### Electron affinity, ionisation energy and minimum direct gap across films with (11-20) faces

These are calculated values, not measured ones: electron affinity, ionisation energy and minimum direct gap for 9 films with (11-20) faces, computed with LDA using VASP. All geometries come from an earlier relaxation with PBE.

\begin{tabular}{lrrrrr}
\hline
crystal & crystal structure & film & electron affinity (eV) & ionisation energy (eV) & minimum direct gap (eV) \\
\hline
AlN(11-20) & P6\_3/mmc & 9.9 Å & 2.986 & 4.984 & 2.00 \\
HfSiC2(11-20) & R3m & 8.3 Å & 3.379 & 4.070 & 0.79 \\
Si2Ge(11-20) & P3m1 & 7.9 Å, H-capped & 3.635 & 4.788 & 1.15 \\
Al3GaInAs5(11-20) & R3m & 4.1 Å & 3.911 & 5.650 & 1.85 \\
Mg2AsI(11-20) & R3m & 8.8 Å & 4.084 & 5.278 & 1.30 \\
AlIn2As3(11-20) & P3m1 & 8.5 Å & 4.305 & 5.285 & 0.98 \\
SiPb(11-20) & wurtzite & 4.4 Å & 4.524 & 4.933 & 0.42 \\
Al2AsP(11-20) & R3m & 11.9 Å & 4.613 & 5.664 & 1.47 \\
HgCdSe2(11-20) & P3m1 & 8.8 Å & 4.923 & 5.880 & 0.96 \\
\hline
\end{tabular}

There is a tendency for the electron affinity to be larger where the ionisation energy is higher. The trend breaks for Al3GaInAs5(11-20) and SiPb(11-20). Although Al3GaInAs5(11-20) has the higher ionisation energy of the two (5.650 eV and 4.933 eV), its electron affinity is smaller, at 3.911 eV against 4.524 eV. HgCdSe2(11-20) has the largest electron affinity in the table at 4.923 eV, and AlN(11-20) the smallest electron affinity at 2.986 eV.